The table below lists the elastic constant C11, transverse speed of sound and density of 10 crystals of the CsCl type, all calculated with r2SCAN in VASP 6.6.1.

```
crystal,C11 (GPa),transverse speed of sound (km/s),density (g/cm³)
InI,34.38,1.141,5.4
HfPt,227.28,1.455,17.1
InPd,153.83,1.790,10.5
LaIn,64.49,1.813,6.8
ThP,197.66,2.018,9.7
HfRu,417.67,2.826,13.8
YMg,61.11,2.841,3.4
ScCu,139.12,2.843,5.3
CoSi,311.98,3.546,6.9
FeSi,492.33,4.359,6.9
```

On the whole, crystals with a higher elastic constant C11 also have a higher density. The tendency is not without exceptions. FeSi goes against this: its elastic constant C11 is higher than that of HfPt (492.33 GPa against 227.28 GPa), yet its density is lower (6.9 g/cm³ against 17.1 g/cm³). The highest density in the table belongs to HfPt (17.1 g/cm³), and the lowest to YMg (3.4 g/cm³).